### Results for crystals that contain arsenic: band gaps

We calculated the band gaps of 10 crystals that contain arsenic with rSCAN, running VASP 6.6.1, and the values are set out in the table below. The calculations started from structures that had already been relaxed with PBEsol. The mean atomic mass listed in the table followed from the formula alone, not from the calculations.

| crystal | mean atomic mass (u) | band gap (eV) |
|---|---|---|
| Mg4CuAs3 (P-6m2) | 48.19 | 0.0 |
| MnAsO3 (R3m) | 35.57 | 0.0 |
| Ca3TiAs2C (P-6m2) | 47.14 | 0.0 |
| ScTaGa2As2 (F222) | 85.87 | 0.0 |
| Nb4Bi2SbAs (Pc) | 123.28 | 0.0 |
| In10SbAs6P3 (P1) | 90.62 | 0.3 |
| PtAs2 (Pa-3) | 114.97 | 0.4 |
| Na4AsF (R-3m) | 30.98 | 0.5 |
| Al6Sb5As (Pm) | 70.47 | 1.1 |
| Al4GaAs4P (R3m) | 50.83 | 1.7 |

In this table, knowing the mean atomic mass of a crystal said little about its band gap.